None of the numbers in this table were measured. They are the Debye temperature, formation energy, elastic constant C11 and volume per atom of 10 crystals of space group P4/mmm, computed with PBE in VASP 6.6.1.

```
crystal    elastic Debye temperature (K)  formation energy (eV/atom)  C11 (GPa)  volume per atom (Å³)
NbVC2                                832                       -0.49      558.5                10.266
YScN2                                711                       -1.74      351.3                13.238
GaInN2                               538                        0.27      333.6                11.617
Ba2TaAlO6                            527                       -2.94      305.3                13.280
Li2ClF                               490                       -2.24       82.8                13.201
Al5Ni3Cu2                            487                       -0.49      201.8                12.576
CuRu3                                457                        0.23      431.5                13.402
Na2ClF                               355                       -2.16       53.9                18.730
K2ClF                                262                       -2.26       34.6                27.258
CdPbF4                               220                       -2.27      107.9                15.735
```

Crystals with a larger volume per atom tend to have a lower Debye temperature. The tendency does not hold everywhere. Compared with Al5Ni3Cu2, YScN2 has a larger volume per atom (13.238 Å³ against 12.576 Å³) but a higher Debye temperature (711 K against 487 K).

No crystal here exceeds NbVC2 in Debye temperature, which reaches 832 K, and none falls below CdPbF4, at 220 K. The 4 crystals that contain fluorine have a mean Debye temperature of 332 K, while the rest average 592 K.